Table of point defects in crystals that contain antimony: defect formation energy, outward shift of the neighbours and maximum shift of a host atom

Below, the defect formation energy, outward shift of the neighbours and maximum shift of a host atom of 10 point defects in crystals that contain antimony are shown. These values were obtained from r2SCAN+D3(BJ)-ATM calculations in the unnamed code.

```
crystal,crystal structure,defect,defect formation energy (eV),mean outward shift of neighbours (Å),max. shift of a host atom (Å)
Ga3InSb3As,Amm2,"Sb vacancy (next to 2 Ga and 2 In), cell of 31 atoms",1.60,-0.50,0.8
Mg2BiSb3O12,Cmm2,"Mg vacancy (site 1 of 2), cell of 35 atoms",10.84,0.05,0.1
AlGaInSb3,Imm2,"Ga-on-In antisite, cell of 30 atoms",-0.01,-0.13,0.1
ScPd6Sb,P4/mmm,"Sc vacancy, cell of 31 atoms",4.46,-0.01,0.0
GaIn5Sb2P4,C222,"In vacancy (site 3 of 3), cell of 23 atoms",3.74,-0.18,0.2
SrZnSbF,P4/nmm,"F vacancy, cell of 31 atoms",6.60,0.08,0.1
Al3Ga3Sb5As,Cm,"As-on-Sb antisite (site 3 of 5), cell of 24 atoms",-0.55,-0.13,0.1
Ga3InSb4,Amm2,"Sb vacancy (next to 4 Ga), cell of 31 atoms",3.53,-0.07,0.6
Ga4B2SbP5,P3m1,"Ga vacancy (site 1 of 4), cell of 35 atoms",2.60,-0.29,0.3
Zn2BiSbO6,R-3,"Zn vacancy, cell of 39 atoms",4.86,0.17,0.3
```

Crystals with a larger outward shift of the neighbours mostly have a higher defect formation energy as well. This is a tendency, not a strict rule. The As-on-Sb antisite in Al3Ga3Sb5As is an exception. Its outward shift of the neighbours is larger than that of the Ga vacancy in Ga4B2SbP5 (-0.13 Å against -0.29 Å). Yet its defect formation energy, -0.55 eV, is lower than that of the Ga vacancy in Ga4B2SbP5, 2.60 eV. The defect formation energy ranges from -0.55 eV for the As-on-Sb antisite in Al3Ga3Sb5As to 10.84 eV for the Mg vacancy in Mg2BiSb3O12. Only neutral defects are treated here. Their energies assume that atoms are exchanged with the pure elements.